Values of electron affinity and ionisation energy for sheets that contain selenium

Calculations with PBE+D3 in CP2K yield the electron affinity and ionisation energy of the 8 sheets that contain selenium in the table. The calculations start from structures relaxed earlier with PBE+D3(BJ).

| crystal | form | electron affinity (eV) | ionisation energy (eV) |
|---|---|---|---|
| SnSe2 | single layer | 5.2 | 5.983 |
| GeSn2Se6 | 3 layers | 5.5 | 5.774 |
| InCuP2Se6 | 2 layers | 5.0 | 5.772 |
| GaSe | 2 layers | 4.0 | 5.487 |
| GaInSe2 | 4 layers | 4.8 | 5.431 |
| Bi4Te5Se | 2 layers | 4.4 | 4.948 |
| Ga2TeSe | 2 layers | 3.9 | 4.899 |
| AlAuSe2 | 2 layers | 4.3 | 4.859 |

As a tendency, crystals whose ionisation energy is higher also have a larger electron affinity. An exception is GaSe: its ionisation energy is higher than that of Bi4Te5Se (5.487 eV against 4.948 eV), yet its electron affinity is smaller (4.0 eV against 4.4 eV). No crystal in the table exceeds the electron affinity of GeSn2Se6 (5.5 eV), and none falls below that of Ga2TeSe (3.9 eV). For the 3 crystals that contain gallium, the electron affinity averages 4.2 eV. The remaining crystals average 4.9 eV.